# Calculated bulk moduli of crystals that contain molybdenum

The table lists the bulk moduli of 10 crystals that contain molybdenum, as calculated at the PBEsol level with the unnamed code. Unlike the other quantities, the mean atomic mass follows from the composition alone and was not obtained from the calculations.

```
crystal  structure  bulk modulus (GPa)  mean atomic mass (u)
MoN2        P4/mbm                 372                 41.32
MoIr          Pmma                 339                144.09
MoSi         P-6m2                 207                 62.02
MoGe2       I4/mmm                 180                 80.40
MoIr3     P6_3/mmc                 372                168.15
MoPt         P-6m2                 295                145.52
ZrMo2        Fd-3m                 203                 94.37
MoPt3         R-3m                 284                170.30
MoPt          Pmma                 305                145.52
MoRu3     P6_3/mmc                 328                 99.79
```

For the crystals listed, the mean atomic mass does not follow the bulk modulus in any evident way.